## Point defects in crystals that contain titanium: maximum gap near the Fermi level, maximum atomic spin moment and distance to the site's neighbours

Calculations with PBEsol in VASP 6.6.1 were carried out for 10 point defects in crystals that contain titanium. The table lists the resulting maximum gap near the Fermi level, maximum atomic spin moment and distance to the site's neighbours.

```
crystal    crystal structure                                                               defect  max. gap near the Fermi level (eV)  max. spin moment of an atom (μB)  mean distance to neighbours (Å)
BaSrTi2O6                 Cm                                           Fe-doped, cell of 30 atoms                                0.49                               1.7                           1.9062
TiNi2O4               spinel                                                             12.5% Al                                0.63                               1.5                           1.8090
SrLiTiH6               F-43m                                           Sn-doped, cell of 36 atoms                                1.19                               0.9                           1.8575
BaTi2PbO6               Pmm2                                                              16.7% N                                0.85                               0.5                           2.0305
Zr2TiGeO8                 Cm                                                              12.5% N                                2.17                               0.5                           2.1288
MgZrTiO5                Amm2                                                                 5% N                                1.85                               0.5                           2.1065
KLaTi2O6              P4/mmm                                                              4.17% N                                1.39                               0.4                           1.9231
MgTiB2O6                 R-3                                           Bi-doped, cell of 40 atoms                                1.43                               0.2                           2.2132
TiSnO4                 F-43m                                           Al-doped, cell of 24 atoms                                3.59                               0.2                           1.7375
TiO2                I4_1/amd  In-doped, +2.4% biaxial strain in the (001) plane, cell of 24 atoms                                3.48                               0.1                           2.0201
```

In most cases, the crystals with the larger maximum atomic spin moment showed the smaller maximum gap near the Fermi level. The trend did not hold for Zr2TiGeO8 with 12.5% N compared with KLaTi2O6 with 4.17% N. Although Zr2TiGeO8 with 12.5% N had the larger maximum atomic spin moment (0.5 μB versus 0.4 μB), its maximum gap near the Fermi level (2.17 eV) was larger than that of KLaTi2O6 with 4.17% N (1.39 eV). The maximum gap near the Fermi level ranged from 0.49 eV for Fe-doped BaSrTi2O6 to 3.59 eV for Al-doped TiSnO4.